**Crystals of space group P3m1 that contain antimony compared by mean nearest-neighbour distance and elastic constant C13**

We calculated the mean nearest-neighbour distance and elastic constant C13 of 7 crystals of space group P3m1 that contain antimony with SevenNet-0, running the calculations in SevenNet. The table gathers the results. Note the difference in origin: the mean atomic mass follows from the formula, not from the calculations.

| crystal | mean nearest-neighbour distance (Å) | mean atomic mass (u) | C13 (GPa) |
|---|---|---|---|
| AlGa2SbP2 | 2.4114 | 58.36 | 45.10 |
| AlBSbN | 1.7769 | 43.39 | 61.00 |
| Al3Sb2As | 2.5748 | 66.56 | 37.14 |
| In2SbP | 2.6540 | 95.59 | 27.66 |
| In3TlSb4 | 2.8705 | 129.49 | 26.01 |
| Al2Ga3InSb6 | 2.7065 | 92.38 | 30.91 |
| Mn3Ni2PtSb3 | 2.5553 | 93.62 | 87.47 |

- As a rough rule, crystals with a higher elastic constant C13 tend to have a smaller mean nearest-neighbour distance.
- The trend breaks for Al2Ga3InSb6 and In2SbP: Al2Ga3InSb6 has a higher elastic constant C13 (30.91 GPa, against 27.66 GPa for In2SbP), but the mean nearest-neighbour distance of Al2Ga3InSb6 is larger, at 2.7065 Å against 2.6540 Å.
- Group the crystals by whether they contain indium. The 3 that do have a mean elastic constant C13 of 28.19 GPa, the others one of 57.68 GPa.